Listed here are 19 films that contain oxygen together with their band gap, surface energy and ionisation energy. The calculations used LDA as implemented in Quantum ESPRESSO 7.5.

```
crystal           crystal structure    film  band gap (eV)  surface energy (J/m²)  ionisation energy (eV)
Sr3Ca2O5(010)                  C2/m   5.2 Å          1.324                    1.6                    3.39
LaYO3(010)                   P2_1/m   7.5 Å          2.905                    1.4                    4.52
ScInCu2O4(11-20)              P-3m1   4.8 Å          0.493                    1.2                    4.60
YAlO3(11-20)                   P3m1   9.9 Å          2.816                    0.6                    5.02
Li3AlGa2O6(100)                C2/m   4.3 Å          2.229                    1.8                    5.21
GaCuO2(10-10)              P6_3/mmc   5.1 Å          0.864                    0.9                    5.31
Ag2O(111)                     Pn-3m   8.0 Å          0.626                    0.7                    5.40
Cu2O(111)                     Pn-3m   4.8 Å          0.837                    1.1                    5.51
MgZnO2(11-20)                   R3m   8.0 Å          1.871                    1.4                    5.75
In2O3(0001)                    R-3c   7.2 Å          1.635                    1.3                    6.88
Al2O3(001)                     C2/m  21.7 Å          3.007                    1.9                    6.89
InHO2(100)                   Pmn2_1   6.5 Å          1.883                    1.4                    7.03
LiNbO3(0001)                    R-3   9.2 Å          4.037                    0.4                    7.04
LiTaO3(11-20)                   R3c  10.2 Å          3.429                    1.6                    7.24
ZrO2(001)                    P2_1/c   5.2 Å          3.908                    1.6                    7.45
SiGeO4(100)                  Pmn2_1   4.1 Å          0.485                    2.7                    7.49
TiO2(110)                    rutile   9.6 Å          1.454                    1.1                    7.72
HfTiO4(100)                 P-42_1m   7.0 Å          2.645                    1.4                    7.87
GeO2(0001)                   P3_221   9.4 Å          2.988                    1.2                    8.39
```

SiGeO4(100) and LiNbO3(0001) mark the two ends of the range in surface energy, with 2.7 J/m² and 0.4 J/m². Ionisation energy does not follow surface energy in any clear way here.